Log entry: maximum atomic spin moments of crystals of three elements

For 12 crystals of three elements I ran PBEsol calculations in VASP to get the maximum atomic spin moments. The values are in the table. Before these runs, the structures were relaxed with PBE. Mean atomic masses follow from the formulas alone.

```
crystal,max. spin moment of an atom (μB),mean atomic mass (u)
Mn2PBr (Cm),3.7,55
Fe3Co2Ni (P4/mmm),2.8,57
FeNiPt (Cm),2.9,103
Mg6MnO8 (Fm-3m),2.8,22
Fe5SiB2 (I4/mcm),2.1,41
Mn6SnBi (P-6m2),1.8,82
Al7Co4Cu3 (P3m1),1.1,44
TiVO4 (Pc),0.9,27
CrW2N3 (Cm),2.0,77
TiBrCl (P4/nmm),1.6,54
CrFeO3 (R-3),3.7,31
NbMoO5 (Amm2),0.5,38
```

Similar mean atomic mass, different maximum atomic spin moment: Mn2PBr has 55 u and 3.7 μB, TiBrCl has 54 u and 1.6 μB. Sorting by the mean atomic mass does not bring the maximum atomic spin moment into any recognisable order. Mean maximum atomic spin moment: 2.9 μB over the 4 crystals that contain iron, 1.8 μB over all others.